## Films with (010) faces compared by electron affinity, minimum direct gap and ionisation energy

For 6 films with (010) faces we give the electron affinity, minimum direct gap and ionisation energy. All values were computed with LDA using GPAW 26.7.0. All structures were first relaxed using r2SCAN.

| crystal | crystal structure | film | electron affinity (eV) | minimum direct gap (eV) | ionisation energy (eV) |
|---|---|---|---|---|---|
| AlGa4As5(010) | Cm | 8.1 Å | 4.12 | 1.30 | 5.2 |
| NaHS(010) | P2_1/m | 9.0 Å | 2.68 | 3.01 | 5.6 |
| PbO2(010) | Pbcn | 11.9 Å | 7.15 | 0.25 | 7.3 |
| PbF2(010) | Pnma | 9.6 Å | 2.08 | 4.15 | 6.2 |
| BiSeI(010) | Pnma | 8.5 Å | 4.26 | 1.86 | 6.1 |
| Al3Ga2P5(010) | Cm | 7.7 Å | 4.50 | 1.52 | 5.8 |

The electron affinity ranges from 2.08 eV for PbF2(010) to 7.15 eV for PbO2(010). On the whole, the minimum direct gap is smaller where the electron affinity is larger. The tendency does not hold for BiSeI(010) and AlGa4As5(010). Although BiSeI(010) has the larger electron affinity of the two (4.26 eV, 4.12 eV), its minimum direct gap of 1.86 eV is larger than the 1.30 eV of AlGa4As5(010).